### The band gap and volume per atom of crystals that contain yttrium

For 11 crystals that contain yttrium, the band gap and volume per atom were calculated with optB88-vdW, using SIESTA, and are collected in the table below.

| crystal | structure | band gap (eV) | volume per atom (Å³) |
|---|---|---|---|
| YTaIBr7 | P1 | 1.07 | 33.124 |
| YPb3 | Cu3Au type | 0.00 | 29.567 |
| NaYAsBr | P4/mmm | 0.00 | 25.307 |
| LiYZn4Ge4 | P4mm | 0.00 | 19.285 |
| YIr2ReSi2 | Cmmm | 0.00 | 16.722 |
| YOs2ReSi2 | Cmmm | 0.00 | 16.686 |
| YAlN2 | P3m1 | 2.02 | 14.469 |
| LaY2ScO6 | Cm | 3.71 | 13.895 |
| LuYO3 | P3m1 | 4.19 | 13.344 |
| YAlO3 | P6_3/mmc | 3.63 | 12.050 |
| YAlO3 | Pnma | 5.62 | 10.471 |

The 4 crystals that contain oxygen have a mean band gap of 4.29 eV. For the others, the mean is 0.44 eV. As a tendency, a larger volume per atom goes with a smaller band gap. A few crystals may depart from it. Not every pair follows the tendency. YTaIBr7 has the larger volume per atom (33.124 Å³, compared with 19.285 Å³ for LiYZn4Ge4), yet its band gap is larger (1.07 eV, compared with 0.00 eV).